Table of effective hole mass, effective electron mass and formation energy for crystals of space group P2

We calculated the effective hole mass, effective electron mass and formation energy of 9 crystals of space group P2 with r2SCAN, using GPAW 26.7.0, and collected the results in the table below. The mean atomic mass is not a calculated result. It follows directly from the formula.

| crystal | hole mass (mₑ) | electron mass (mₑ) | formation energy (eV/atom) | mean atomic mass (u) |
|---|---|---|---|---|
| Lu2TaNbO8 | 1.78 | 4.5 | -3.4818 | 62.6 |
| TiSiGeO6 | 2.53 | 3.2 | -2.5755 | 27.2 |
| La2TaNbO8 | 1.94 | 2.4 | -3.4753 | 56.6 |
| YScTaNbO8 | 2.04 | 2.3 | -3.4618 | 44.6 |
| SiGePbO6 | 2.87 | 0.7 | -1.6784 | 44.9 |
| ZrSnTeS3 | 2.51 | 0.6 | -0.8172 | 72.3 |
| ZnCd5SeS5 | 0.36 | 0.1 | -0.8294 | 72.2 |
| Zn2Cd2TeSe2S | 0.26 | 0.1 | -0.7317 | 84.1 |
| AlGa5SbAs5 | 0.16 | 0.1 | -0.4351 | 72.7 |

For the formation energy, the range runs from -3.4818 eV/atom for Lu2TaNbO8 up to -0.4351 eV/atom for AlGa5SbAs5. There is a tendency for a higher formation energy to come with a smaller effective electron mass, with some exceptions. One exception is TiSiGeO6 compared with La2TaNbO8: TiSiGeO6 has the higher formation energy of the two (-2.5755 eV/atom against -3.4753 eV/atom), yet its effective electron mass is larger (3.2 mₑ against 2.4 mₑ). For Lu2TaNbO8 the formation energy is -3.4818 eV/atom and for La2TaNbO8 it is -3.4753 eV/atom, which is nearly the same. The effective electron masses differ clearly, though, at 4.5 mₑ and 2.4 mₑ. The 3 crystals that contain niobium have a mean formation energy of -3.4730 eV/atom, compared with -1.1779 eV/atom for the others.